### Elastic constant C11, longitudinal speed of sound and mean nearest-neighbour distance of crystals that contain silicon

Given below are elastic constant C11, longitudinal speed of sound and mean nearest-neighbour distance of 14 crystals that contain silicon, as calculated with SevenNet-l3i5 using SevenNet.

\begin{tabular}{lrrrr}
\hline
crystal & structure & C11 (GPa) & longitudinal speed of sound (km/s) & mean nearest-neighbour distance (Å) \\
\hline
MgSiN2 & I-42d & 293.2 & 9.970 & 1.85 \\
TiSi4C5 & R3m & 329.5 & 8.880 & 1.91 \\
NaYSi2O6 & P4/mmm & 325.2 & 8.948 & 1.93 \\
SiSnC2 & P6\_3mc & 278.6 & 7.167 & 1.97 \\
Ti6VSiC4 & P-6m2 & 331.6 & 7.769 & 2.22 \\
FeSi & P2\_13 & 250.7 & 6.641 & 2.28 \\
Co2NiRuSi8 & P4/mmm & 196.2 & 6.316 & 2.33 \\
Co3PdSi4 & R3 & 295.4 & 6.375 & 2.34 \\
Ni6IrRuSi6Ge2 & R3 & 201.9 & 4.978 & 2.35 \\
VNiSi & half-Heusler & 318.3 & 7.726 & 2.37 \\
NiIrSi4 & R-3m & 155.4 & 4.821 & 2.38 \\
Ru8Si7Ge & R3 & 228.7 & 4.898 & 2.40 \\
Si3Sn5 & P3m1 & 71.3 & 3.917 & 2.65 \\
Sr2Si & antifluorite & 57.3 & 4.050 & 3.33 \\
\hline
\end{tabular}

Of all entries, MgSiN2 has the highest longitudinal speed of sound (9.970 km/s) and Si3Sn5 the lowest (3.917 km/s). A larger mean nearest-neighbour distance mostly goes with a lower longitudinal speed of sound here. Against this trend, the longitudinal speed of sound of VNiSi (7.726 km/s) is higher than that of Co2NiRuSi8 (6.316 km/s), even though the mean nearest-neighbour distance of VNiSi (2.37 Å) is larger than that of Co2NiRuSi8 (2.33 Å). The 3 crystals that contain carbon have a mean longitudinal speed of sound of 7.939 km/s, the others a mean of 6.240 km/s.

Whether each of these crystals can be made is not shown by such calculations, and some are known only on paper.